**Calculated minimum direct gap and volume per atom for crystals that contain aluminium**

SIESTA calculations at the vdW-DF level provide the minimum direct gap and volume per atom listed here for 11 crystals that contain aluminium.

| crystal | structure | minimum direct gap (eV) | volume per atom (Å³) |
|---|---|---|---|
| YSc3AlN5 | Cm | 1.4 | 12.0 |
| Sc3AlGaN5 | Cm | 1.6 | 11.0 |
| Sc3AlInN5 | Cm | 1.7 | 11.6 |
| ScAlGa2N4 | R3m | 2.0 | 10.3 |
| AlBN2 | P-3m1 | 2.1 | 12.9 |
| LaAlO3 | I4/mcm | 3.8 | 11.5 |
| LaAlO3 | cubic perovskite | 3.8 | 11.4 |
| AlB3N4 | P-43m | 4.0 | 7.2 |
| MgAl2O4 | Imma | 4.6 | 9.8 |
| Al2O3 | C2/m | 4.9 | 9.9 |
| Al2O3 | R-3 | 5.7 | 9.4 |

The largest minimum direct gap in the table belongs to Al2O3 (R-3) (5.7 eV), the smallest to YSc3AlN5 (1.4 eV). In most cases, the crystals whose minimum direct gap is larger have a smaller volume per atom.

Not every pair follows this. For AlBN2, the minimum direct gap is larger than for Sc3AlGaN5 (2.1 eV against 1.6 eV), but the volume per atom is larger (12.9 Å³ against 11.0 Å³). Averaged over the 4 crystals that contain scandium, the minimum direct gap is 1.7 eV. For the rest it is 4.1 eV.